For 13 crystals that contain carbon I ran SevenNet-0 calculations in SevenNet 0.13.0. The table shows the resulting elastic constant C44, Poisson's ratio and volume per atom. Calculations of this kind don't tell you whether all of these crystals can actually be made, and some of them exist only on paper.

| crystal | C44 (GPa) | Poisson's ratio | volume per atom (Å³) |
|---|---|---|---|
| LaLuCO (R3m) | 28 | 0.3545 | 16.574 |
| TaNb3CN3 (P3m1) | 14 | 0.4435 | 13.663 |
| ZrMoCN (R3m) | 59 | 0.3959 | 11.247 |
| Si7GeC8 (R3m) | 102 | 0.2585 | 10.707 |
| HfVMoC2 (R3m) | 68 | 0.3620 | 12.326 |
| ErVC2 (R-3m) | 82 | 0.3094 | 11.787 |
| HfTiCO (R3m) | 49 | 0.3535 | 11.238 |
| TiMo2Si2C5 (R3m) | 22 | 0.4210 | 11.848 |
| NbC (rock salt) | 97 | 0.3008 | 11.426 |
| Zr4HfC2O3 (R-3m) | 29 | 0.3982 | 12.665 |
| Ta4NbC5 (R-3m) | 176 | 0.3167 | 11.303 |
| NbAlMoC (P-6m2) | 48 | 0.3583 | 14.219 |
| ZrTiCN (P4/mmm) | 101 | 0.2739 | 11.505 |

I get the largest volume per atom for LaLuCO, 16.574 Å³, and the smallest volume per atom for Si7GeC8, 10.707 Å³. In general, the elastic constant C44 goes down as the volume per atom goes up. Where the volume per atom is larger, the elastic constant C44 tends to be lower.

It doesn't hold for every pair. For ZrTiCN I get a volume per atom of 11.505 Å³ and an elastic constant C44 of 101 GPa, for HfTiCO a volume per atom of 11.238 Å³ and an elastic constant C44 of 49 GPa, so ZrTiCN has the larger volume per atom but its elastic constant C44 is higher. I also see this with NbAlMoC compared to TiMo2Si2C5. The volume per atom of NbAlMoC is larger, 14.219 Å³ against 11.848 Å³, while its elastic constant C44 is higher, 48 GPa against 22 GPa.